# Films that contain boron: density of states near the Fermi level and work function

Listed below are 12 films that contain boron together with their density of states near the Fermi level and work function, each obtained from an LDA calculation in SIESTA. Note on method: the structures were relaxed with PBEsol ahead of, and independently of, the calculations reported here.

| crystal | crystal structure | film | DOS within 0.2 eV of the Fermi level (states/eV per atom) | work function (eV) |
|---|---|---|---|---|
| FeB4(010) | Pnnm | 5.3 Å | 0.49 | 6.117 |
| Fe2CoNi3B6(010) | – | 9 Å, Co at the surface | 0.50 | 5.302 |
| ScB2(11-20) | P6/mmm | 6.3 Å | 0.62 | 3.760 |
| FeB(001) | Pnma | 5.9 Å | 0.63 | 4.892 |
| MnCoB4(110) | Pmm2 | 4.7 Å | 0.56 | 5.290 |
| TiB2(11-20) | P6/mmm | 6.0 Å | 0.46 | 4.731 |
| Co2B(101) | I4/mcm | 7.9 Å | 1.25 | 4.804 |
| AlB2(10-11) | – | 10 Å, Al at the surface | 0.10 | 4.427 |
| Fe2MoB4(001) | Immm | 12.5 Å | 0.58 | 4.768 |
| CoNiMoB4(001) | – | 12 Å, Ni at the surface | 0.27 | 5.118 |
| NiB(001) | Cmcm | 7.4 Å | 0.33 | 5.290 |
| FeNiB2(010) | – | 9 Å, Fe at the surface | 0.46 | 5.391 |

The density of states near the Fermi level ranges from 0.10 states/eV per atom for AlB2(10-11) up to 1.25 states/eV per atom for Co2B(101). There is no evident trend linking the work function to the density of states near the Fermi level across these entries.